For 13 crystals of space group Cm that contain phosphorus, the Young's modulus and mean nearest-neighbour distance were computed with PBEsol. The program used was the unnamed code. The table summarises the results.

\begin{tabular}{lrr}
\hline
crystal & Young's modulus (GPa) & mean nearest-neighbour distance (Å) \\
\hline
Al5BP6 & 134 & 2.20 \\
Al3GaInBP6 & 121 & 2.25 \\
AlGa5As2P4 & 121 & 2.37 \\
Al4AsP3 & 112 & 2.38 \\
Al3AsP2 & 111 & 2.38 \\
Al3Ga2InAsP5 & 108 & 2.38 \\
Al6SbAsP4 & 105 & 2.40 \\
Al3Ga2InAs5P & 96 & 2.44 \\
GaIn2As2P & 84 & 2.46 \\
Al2GaInSb2AsP & 82 & 2.49 \\
Al2In4As3P3 & 85 & 2.49 \\
GaSb3P4 & 70 & 2.54 \\
Al2In4Sb3P3 & 71 & 2.56 \\
\hline
\end{tabular}

- Broadly speaking, the mean nearest-neighbour distance decreases as the Young's modulus increases in this set, so that a higher Young's modulus generally means a smaller mean nearest-neighbour distance.
- Not every crystal fits this picture. For Al2In4As3P3 the Young's modulus is 85 GPa, which is higher than the 84 GPa of GaIn2As2P, but for GaIn2As2P the mean nearest-neighbour distance is 2.46 Å, and that of Al2In4As3P3, 2.49 Å, is larger.
- The Young's modulus ranges from 70 GPa for GaSb3P4 to 134 GPa for Al5BP6.

It should be kept in mind that such calculations cannot show whether every one of these crystals can be made, and some of them exist only on paper.